# Films with (11-20) faces and their work function, mean nearest-neighbour distance and surface energy

Calculations with VASP 6.6.1 at the PBE level have now been completed for 11 films with (11-20) faces, and the table gives their work function, mean nearest-neighbour distance and surface energy.

| crystal | crystal structure | film | work function (eV) | mean nearest-neighbour distance (Å) | surface energy (J/m²) |
|---|---|---|---|---|---|
| Lu(11-20) | hcp | 7.0 Å | 3.0 | 3.3189 | 1.110 |
| Zr(11-20) | hcp | 6.5 Å | 3.1 | 3.0521 | 1.663 |
| ZrHf(11-20) | WC type | 6.4 Å | 3.1 | 3.0134 | 1.758 |
| LaAl2Ge2(11-20) | P-3m1 | 6.5 Å | 3.6 | 2.6579 | 0.827 |
| CdHg(11-20) | R-3m | 14.2 Å | 4.1 | 3.0491 | 0.271 |
| Bi(11-20) | R-3m | 11.5 Å | 4.2 | 3.0053 | 0.354 |
| LiCuSn2(11-20) | P-3m1 | 4.2 Å | 4.3 | 2.5807 | 0.630 |
| Ni(11-20) | hcp | 6.2 Å | 4.5 | 2.3947 | 2.190 |
| Si3C(11-20) | R3m | 6.8 Å | 4.7 | 1.9878 | 0.930 |
| Ir(11-20) | hcp | 6.9 Å | 4.9 | 2.6179 | 2.776 |
| PtTe2(11-20) | CdI2 type | 6.1 Å | 5.0 | 2.6421 | 0.615 |

Ranked by work function, PtTe2(11-20) stands at the top with 5.0 eV and Lu(11-20) at the bottom with 3.0 eV. Where the mean nearest-neighbour distance is larger, the work function is usually smaller. The trend does not hold for PtTe2(11-20) and Ni(11-20). Although PtTe2(11-20) has the larger mean nearest-neighbour distance (2.6421 Å against 2.3947 Å), its work function is larger: 5.0 eV against 4.5 eV. Similar mean nearest-neighbour distances do not mean similar work functions, as LaAl2Ge2(11-20) and PtTe2(11-20) show with 2.6579 Å and 2.6421 Å against 3.6 eV and 5.0 eV.